### Debye temperature, estimated Vickers hardness and minimum direct gap of crystals that contain phosphorus

Using VASP 6.6.1 with PBE, we calculated the Debye temperature, estimated Vickers hardness and minimum direct gap for 9 crystals that contain phosphorus. The table shows what came out. Unlike the other columns, the mean atomic mass is not calculated here but taken from the formula.

```
crystal      structure  elastic Debye temperature (K)  mean atomic mass (u)  estimated Vickers hardness (GPa)  minimum direct gap (eV)
AlIn3SbP3         Amm2                         285.41                  73.3                               4.5                      0.2
Ga4As3P          P-43m                         346.58                  66.8                               6.5                      0.5
GaIn2P3         Cmc2_1                         325.63                  65.4                               5.5                      0.8
Ga3AsP2           P3m1                         387.50                  57.7                               7.2                      0.9
AlGaIn2P4        P-42m                         360.55                  56.3                               5.8                      1.2
Al2InP3           P3m1                         417.30                  43.6                               6.1                      1.8
AlGa4P5           Imm2                         443.77                  46.1                               7.6                      1.8
Al4As3P            R3m                         413.29                  45.5                               6.3                      1.9
BP         zinc blende                        1064.59                  20.9                              24.5                      3.4
```

On the whole, the estimated Vickers hardness goes up with the Debye temperature: where the Debye temperature is higher, the estimated Vickers hardness tends to be higher too. Al2InP3 and Ga4As3P go against this. Although Al2InP3 has the higher Debye temperature of the two, 417.30 K against 346.58 K, its estimated Vickers hardness is lower, 6.1 GPa against 6.5 GPa. The estimated Vickers hardness spans from 4.5 GPa for AlIn3SbP3 to 24.5 GPa for BP.